**Films that contain selenium compared by ionisation energy, electron affinity and band gap**

We report ionisation energy, electron affinity and band gap of 10 films that contain selenium, all computed with LDA using GPAW 26.7.0. The underlying crystal structures were obtained by relaxation with PBEsol.

```json
[
  {"crystal": "Zn2SeS(11-20)", "crystal structure": "R3m", "film": "5.8 Å", "ionisation energy (eV)": 6.0, "electron affinity (eV)": 3.96, "band gap (eV)": 2.1},
  {"crystal": "CdSe(110)", "crystal structure": "zinc blende", "film": "8.6 Å", "ionisation energy (eV)": 5.9, "electron affinity (eV)": 4.67, "band gap (eV)": 1.2},
  {"crystal": "Bi2Se3(001)", "crystal structure": "Pnma", "film": "11.4 Å", "ionisation energy (eV)": 5.6, "electron affinity (eV)": 4.59, "band gap (eV)": 1.0},
  {"crystal": "Hg2SeS(110)", "crystal structure": "Pmc2_1", "film": "3.7 Å", "ionisation energy (eV)": 5.5, "electron affinity (eV)": 4.50, "band gap (eV)": 1.0},
  {"crystal": "Pb2TeSe(11-20)", "crystal structure": "R-3m", "film": "8.9 Å", "ionisation energy (eV)": 4.8, "electron affinity (eV)": 3.90, "band gap (eV)": 0.9},
  {"crystal": "Ge5Te2Se2S(010)", "crystal structure": "Cm", "film": "4.0 Å", "ionisation energy (eV)": 5.0, "electron affinity (eV)": 4.12, "band gap (eV)": 0.9},
  {"crystal": "Ga2HgSe2(010)", "crystal structure": "C2/m", "film": "7.5 Å", "ionisation energy (eV)": 4.8, "electron affinity (eV)": 4.11, "band gap (eV)": 0.7},
  {"crystal": "Hf3Sn3Se2S10(110)", "crystal structure": "–", "film": "8 Å, Se at the surface", "ionisation energy (eV)": 6.2, "electron affinity (eV)": 5.57, "band gap (eV)": 0.7},
  {"crystal": "Bi2Sb2Te3Se3(010)", "crystal structure": "C2/m", "film": "8.4 Å", "ionisation energy (eV)": 4.8, "electron affinity (eV)": 4.13, "band gap (eV)": 0.6},
  {"crystal": "Pb2SeS(110)", "crystal structure": "P4mm", "film": "15.3 Å", "ionisation energy (eV)": 4.5, "electron affinity (eV)": 3.92, "band gap (eV)": 0.6}
]
```

A larger band gap tends to go with a higher ionisation energy. The trend does not hold for Hg2SeS(110) and Hf3Sn3Se2S10(110): with a larger band gap (1.0 eV against 0.7 eV), Hg2SeS(110) has a lower ionisation energy (5.5 eV against 6.2 eV).